Listed here are the density and volume per atom of 8 crystals that contain tellurium, each value calculated with PET-OMAD-S in UPET.

```
crystal,density (g/cm³),volume per atom (Å³)
Zn3CdTe4 (Pm-3m),7.119,23.877
AsTe (P6_3/mmc),5.402,31.129
Cd7HgTe2Se6 (Amm2),6.008,29.653
Sn8Te7S (Pmmm),6.473,30.059
Ga2Tl2Te2SeS (Pm),6.995,27.134
Cd8Te6SeS (F-43m),5.730,32.169
Mg3ZnHg2Te6 (P3m1),5.495,32.866
SbAsTe2Se (Imm2),6.545,26.939
```

The volume per atom of Mg3ZnHg2Te6, 32.866 Å³, is the largest in the table, and that of Zn3CdTe4, 23.877 Å³, is the smallest. As a rule, the volume per atom falls as the density rises in this table, though not in every case.

I note Sn8Te7S and Cd7HgTe2Se6 as one departure from the rule. The density of Sn8Te7S (6.473 g/cm³) is higher than that of Cd7HgTe2Se6 (6.008 g/cm³), and still its volume per atom, 30.059 Å³, is larger than 29.653 Å³. The higher density of Sn8Te7S comes from the heavier atoms: a mean atomic mass of 117.2 u for Sn8Te7S against 107.3 u for Cd7HgTe2Se6. This more than makes up for the larger volume per atom of Sn8Te7S.